Computed work function and mean nearest-neighbour distance of films with (001) faces that contain tellurium

This table gives calculated values of the work function and mean nearest-neighbour distance for 10 films with (001) faces that contain tellurium. All values come from PBEsol calculations run in VASP.

| crystal | crystal structure | film | work function (eV) | mean nearest-neighbour distance (Å) |
|---|---|---|---|---|
| Re2Te3Se(001) | – | 13 Å, Se at the surface | 4.877 | 2.564 |
| Ni3TeS2(001) | – | 14 Å, Te at the surface | 4.096 | 2.297 |
| Pb3Te2Se(001) | Immm | 6.7 Å | 4.576 | 3.067 |
| TiTe2(001) | Fd-3m | 8.1 Å | 5.009 | 2.681 |
| ReTe2(001) | – | 13 Å, Te at the surface | 4.627 | 2.626 |
| CdSnTe2(001) | – | 13 Å, Cd at the surface | 4.746 | 2.944 |
| PdPtTe4(001) | P2_1/c | 13.3 Å | 4.590 | 2.684 |
| Re2Te3S(001) | – | 13 Å, S at the surface | 4.970 | 2.508 |
| InTe(001) | rock salt | 15.4 Å | 4.418 | 3.046 |
| Ce2TeN(001) | – | 12 Å, N at the surface | 1.825 | 2.518 |

- The largest work function in the table belongs to TiTe2(001) and the smallest work function to Ce2TeN(001).
- If you sort the crystals by mean nearest-neighbour distance, the work function column shows no clear pattern.
- Re2Te3S(001) and Ce2TeN(001) have nearly the same mean nearest-neighbour distance (2.508 Å and 2.518 Å), but their work function differs clearly: 4.970 eV against 1.825 eV.